Computed maximum atomic spin moment, distance to the site's neighbours and gap between filled and empty levels of point defects in crystals that contain oxygen

Below are the maximum atomic spin moment, distance to the site's neighbours and gap between filled and empty levels of 6 point defects in crystals that contain oxygen, all calculated with HSE06 using the unnamed code.

| crystal | crystal structure | defect | max. spin moment of an atom (μB) | mean distance to neighbours (Å) | gap between filled and empty levels (eV) |
|---|---|---|---|---|---|
| HfO2 | P4_2/nmc | 12.5% V | 0.8 | 1.84 | 2.84 |
| SiO2 | I-42d | Fe-doped, cell of 24 atoms | 3.2 | 1.75 | 2.25 |
| MgO | rock salt | 6.25% Nb | 1.7 | 2.22 | 1.98 |
| NbGaO4 | P2/c | Mo-doped, cell of 48 atoms | 0.6 | 1.97 | 1.93 |
| In2O3 | R-3c | 25% Li | 0.6 | 2.22 | 1.45 |
| BaSc2Se4O12 | P-1 | Bi-doped, cell of 38 atoms | 0.4 | 2.02 | 1.24 |

In this set, HfO2 with 12.5% V has the largest gap between filled and empty levels and Bi-doped BaSc2Se4O12 the smallest gap between filled and empty levels, with values of 2.84 eV and 1.24 eV. Where the gap between filled and empty levels is larger, the maximum atomic spin moment is mostly larger too. Against this trend, HfO2 with 12.5% V has a maximum atomic spin moment of 0.8 μB, which is smaller than the 3.2 μB of Fe-doped SiO2, although its gap between filled and empty levels of 2.84 eV is larger than the 2.25 eV of Fe-doped SiO2.